In the following table you will find 13 films that contain zinc together with their mean nearest-neighbour distance and surface energy. All of these numbers were calculated with MACE-MPA-0 in MACE.

| crystal | crystal structure | film | mean nearest-neighbour distance (Å) | surface energy (J/m²) |
|---|---|---|---|---|
| ZnCd4Te5(100) | Imm2 | 6.9 Å | 2.7582 | 0.178 |
| ZnTe(10-10) | P6_422 | 13.5 Å | 2.6666 | 0.208 |
| MgZnSe2(11-20) | P3m1 | 8.3 Å | 2.4714 | 0.355 |
| Zn4SeS3(010) | Cm | 5.9 Å | 2.3237 | 0.424 |
| MgZn2P2(11-20) | P-3m1 | 5.9 Å | 2.4654 | 0.738 |
| ZnO(110) | P4_2/mnm | 5.9 Å | 1.9122 | 0.810 |
| MgZn3Cd2O6(100) | C2 | 5.1 Å | 1.9678 | 0.821 |
| LaZnNiSi(100) | Cmmm | 10.4 Å | 2.5633 | 1.129 |
| Zn2NiCu(110) | P4/mmm | 3.8 Å | 2.5103 | 1.247 |
| ZnMoN2(11-20) | P6_3/mmc | 7.2 Å | 1.9531 | 1.286 |
| Zr6ZnSb2(10-10) | P-62m | 13.2 Å | 2.8491 | 1.302 |
| ZnNi2Cu(110) | Heusler | 4.0 Å | 2.4692 | 1.385 |
| Mg3Zn2O5(100) | C2/m | 8.6 Å | 2.0156 | 2.146 |

If I sort the crystals by mean nearest-neighbour distance, the surface energies show no clear pattern along the list.